# Crystals of space group R3 that contain oxygen and their effective electron mass, volume per atom and formation energy

This section reports the effective electron mass, volume per atom and formation energy of 19 crystals of space group R3 that contain oxygen. The values were computed at the PBE level using ABINIT 10.8.3.

```
crystal     electron mass (mₑ)  volume per atom (Å³)  formation energy (eV/atom)
BaScAlB2O7                 0.6                16.463                     −2.8943
GaIn3O6                    0.2                12.385                     −1.5420
CsKSnH6O6                  0.4                12.353                     −1.3021
ScGaIn2O6                  0.3                12.019                     −2.0391
NaLiZrMoO6                 1.6                11.830                     −2.3812
Li2BiAsO6                  0.5                11.568                     −1.3137
Li2PbTeO6                  0.5                11.431                     −1.2469
Zn2GeSnO6                  0.2                11.055                     −1.4751
Sc3AlO6                    2.5                11.015                     −3.3347
Li2SnTeO6                  0.5                10.787                     −1.4770
LuAlGa2O6                  0.3                10.473                     −2.4472
AlGa2InO6                  0.2                10.378                     −1.9713
MgZnGe2O6                  0.3                10.198                     −1.8005
ScAlGa2O6                  0.4                10.109                     −2.4791
Al2GaInO6                  0.3                 9.988                     −2.2611
Li2GeTeO6                  0.6                 9.797                     −1.4558
Mg2TiSiO6                  2.1                 9.738                     −2.7835
MgZnSiGeO6                 0.3                 9.707                     −2.0920
MgZnSi2O6                  0.4                 9.172                     −2.3971
```

The volume per atom does not follow the formation energy in any evident way.